Table: mean nearest-neighbour distance and band gap for sheets that contain iodine

The table below lists the mean nearest-neighbour distance and band gap of 8 sheets that contain iodine, all calculated with PBE in CP2K.

```
crystal      mean nearest-neighbour distance (Å)  band gap (eV)
HgGeI4                                      3.06           1.12
Cd4I3Br3Cl2                                 2.82           2.67
Cd4IBr5Cl2                                  2.79           2.98
Hf2IBrN2                                    2.41           1.03
TaIBrO                                      2.34           0.94
NbIBrO                                      2.29           0.89
Y2C2IBr                                     2.22           0.00
VIBrO                                       2.16           0.61
```

- The largest band gap belongs to Cd4IBr5Cl2, with 2.98 eV, and the smallest band gap to Y2C2IBr, with 0.00 eV.
- On the whole, the mean nearest-neighbour distance goes up as the band gap goes up. Expect some exceptions.
- For Cd4IBr5Cl2 and HgGeI4 the rule breaks down. The band gap is 2.98 eV for Cd4IBr5Cl2 and 1.12 eV for HgGeI4, while the mean nearest-neighbour distance is 2.79 Å for Cd4IBr5Cl2 and 3.06 Å for HgGeI4, so the mean nearest-neighbour distance of Cd4IBr5Cl2 is smaller.